**Computed density of states near the Fermi level, change in volume per atom and substitution energy across point defects in crystals that contain niobium**

This table collects calculated density of states near the Fermi level, change in volume per atom and substitution energy for 13 point defects in crystals that contain niobium, obtained with PBE in the unnamed plane-wave code.

| crystal | crystal structure | defect | DOS within 0.4 eV of the Fermi level (states/eV per atom) | change in volume (%) | substitution energy (eV) |
|---|---|---|---|---|---|
| TiNbGe4 | Amm2 | Sc-doped, cell of 30 atoms | 0.5 | 1.1 | -0.65 |
| TaNb3C3 | R3m | Zr-doped, cell of 28 atoms | 0.4 | 1.1 | -0.10 |
| TaNbC | P2/m | Hf-doped, cell of 24 atoms | 0.4 | 0.9 | 0.04 |
| NbCrN | P4/nmm | Mo-doped, cell of 24 atoms | 0.4 | 1.5 | 0.06 |
| Nb5C2N3 | Cm | Hf-doped, cell of 30 atoms | 0.5 | 0.8 | 0.21 |
| NbMoN2 | P3m1 | Ta-doped, cell of 32 atoms | 0.3 | 0.0 | 0.21 |
| ScNb3Re2 | Imm2 | Ti-doped, cell of 36 atoms | 0.6 | -0.5 | 0.34 |
| Nb2W | P-3m1 | V-doped, +1% biaxial strain in the (0001) plane, cell of 27 atoms | 1.0 | -0.3 | 0.36 |
| NbAl10Mo | R-3 | Si-doped, cell of 48 atoms | 0.2 | -0.4 | 0.42 |
| HfNbAl6 | C2/m | Sn-doped, cell of 24 atoms | 0.2 | 1.5 | 0.51 |
| Ti3NbAl2C2 | P3m1 | S-doped, cell of 32 atoms | 0.4 | 2.3 | 0.75 |
| Ti2NbAlC2 | P3m1 | W-doped, cell of 48 atoms | 0.3 | -0.5 | 0.93 |
| TiNbInC | P-6m2 | Cl-doped, cell of 32 atoms | 0.5 | 2.3 | 2.82 |

The data give no sign of a clear connection between change in volume per atom and substitution energy.

The energies listed are for neutral defects, where atoms are exchanged with the pure elements.